## Crystals that contain silicon: Debye temperature, Poisson's ratio and elastic constant C33

This exercise uses 14 crystals that contain silicon. Their Debye temperature, Poisson's ratio and elastic constant C33 come from calculations with rigid-ion Morse in LAMMPS 22 Jul 2025. The mean atomic mass is not a calculated result. It follows from the formula.

| crystal | elastic Debye temperature (K) | Poisson's ratio | mean atomic mass (u) | C33 (GPa) |
|---|---|---|---|---|
| ZnSiO3 (R32) | 603.88 | 0.3492 | 28.29 | 473.0 |
| Mg4SiGeSn2O12 (R3) | 677.71 | 0.2909 | 31.37 | 344.9 |
| Zn4SiGeO8 (P3m1) | 395.38 | 0.3562 | 35.02 | 339.0 |
| Mg3ZnSi2O8 (R-3m) | 783.16 | 0.2705 | 23.03 | 337.5 |
| MgSiO3 (R3c) | 801.37 | 0.3051 | 20.08 | 323.8 |
| ZnSiO3 (R3c) | 605.53 | 0.3257 | 28.29 | 308.9 |
| MgZn3Si2Sn2O12 (R3) | 527.52 | 0.3106 | 35.30 | 248.2 |
| Mg3ZnSi2Sn2O12 (R3) | 573.30 | 0.3058 | 31.19 | 246.6 |
| MgZn2SiO5 (P4/nmm) | 608.75 | 0.2908 | 29.24 | 198.7 |
| Zn4SiGeO8 (I-4) | 425.90 | 0.3630 | 35.02 | 196.3 |
| Mg3SiO5 (P4/nmm) | 719.06 | 0.2911 | 20.11 | 185.5 |
| SiGeSn2O8 (P-4m2) | 330.88 | 0.3939 | 38.84 | 110.5 |
| SiO2 (P3_221) | 550.36 | 0.1054 | 20.03 | 106.4 |
| SiO2 (P3_121) | 550.70 | 0.1050 | 20.03 | 106.3 |

There is a trend. A higher mean atomic mass tends to go with a higher Poisson's ratio. Compare Mg4SiGeSn2O12 and ZnSiO3 (R32). The mean atomic mass is higher for Mg4SiGeSn2O12, 31.37 u against 28.29 u. Still, the Poisson's ratio of Mg4SiGeSn2O12 is lower, 0.2909 against 0.3492. The mean atomic mass of MgSiO3 is 20.08 u, close to the 20.03 u of SiO2 (P3_121). The Poisson's ratio, however, is 0.3051 for MgSiO3 and 0.1050 for SiO2 (P3_121). The Poisson's ratio ranges from 0.1050 for SiO2 (P3_121) to 0.3939 for SiGeSn2O8. Now group the crystals. Those that contain germanium number 4. Their Poisson's ratio averages 0.3510, against 0.2659 for the others.